Results: effective hole mass, effective electron mass, band gap and density of crystals of space group Cc

This section reports the effective hole mass, effective electron mass, band gap and density of 6 crystals of space group Cc. The values were calculated with the unnamed code, using r2SCAN.

| crystal | hole mass (mₑ) | electron mass (mₑ) | band gap (eV) | density (g/cm³) |
|---|---|---|---|---|
| ZnCd3HgSe5 | 0.19 | 0.07 | 0.752 | 6.0 |
| GaCuSeS | 0.34 | 0.13 | 0.903 | 5.0 |
| GaIn2AsP2 | 0.16 | 0.07 | 0.969 | 4.9 |
| Ga2InAsP2 | 0.19 | 0.09 | 1.338 | 4.8 |
| MgZn3Se4 | 0.37 | 0.15 | 2.160 | 4.7 |
| MgZnTeSe | 0.44 | 0.17 | 2.372 | 4.5 |

Of the crystals listed, ZnCd3HgSe5 has the highest density, 6.0 g/cm³, and MgZnTeSe has the lowest density, 4.5 g/cm³. Ordering the table by band gap reproduces the ordering by density exactly, read from the other end.